**Outward shift of the neighbours and maximum shift of a host atom of point defects in crystals that contain aluminium, calculated values**

For this sheet I ran PET-OMAD-S calculations in UPET on 7 point defects in crystals that contain aluminium. The table gives the resulting outward shift of the neighbours and maximum shift of a host atom.

```json
[
  {"crystal": "AlGa2SbAs2", "crystal structure": "Imm2", "defect": "As vacancy (next to 2 Al and 2 Ga), cell of 29 atoms", "mean outward shift of neighbours (Å)": -0.398, "max. shift of a host atom (Å)": 0.54},
  {"crystal": "AlBP2", "crystal structure": "P3m1", "defect": "B-on-Al antisite (site 1 of 3), cell of 48 atoms", "mean outward shift of neighbours (Å)": -0.269, "max. shift of a host atom (Å)": 0.44},
  {"crystal": "ScAl3N4", "crystal structure": "Pm-3m", "defect": "Al-on-Sc antisite, cell of 32 atoms", "mean outward shift of neighbours (Å)": -0.074, "max. shift of a host atom (Å)": 0.07},
  {"crystal": "Al2AsP", "crystal structure": "P-4m2", "defect": "P-on-As antisite, cell of 32 atoms", "mean outward shift of neighbours (Å)": -0.063, "max. shift of a host atom (Å)": 0.06},
  {"crystal": "Ti4Al7Pt", "crystal structure": "Pmmm", "defect": "Al vacancy (site 2 of 5), cell of 23 atoms", "mean outward shift of neighbours (Å)": -0.002, "max. shift of a host atom (Å)": 0.04},
  {"crystal": "AlRu", "crystal structure": "P4/mmm", "defect": "Ru-on-Al antisite, −2.4% biaxial strain in the (001) plane, cell of 32 atoms", "mean outward shift of neighbours (Å)": -0.001, "max. shift of a host atom (Å)": 0.02},
  {"crystal": "AlGa5As6", "crystal structure": "P3m1", "defect": "Al-on-Ga antisite (site 3 of 5), cell of 36 atoms", "mean outward shift of neighbours (Å)": 0.004, "max. shift of a host atom (Å)": 0.01}
]
```

In this table the Al-on-Ga antisite in AlGa5As6 has the largest outward shift of the neighbours, 0.004 Å, and the As vacancy in AlGa2SbAs2 the smallest, -0.398 Å. If I list the crystals by outward shift of the neighbours, their maximum shift of a host atom values come out in exactly the opposite order, with no exception.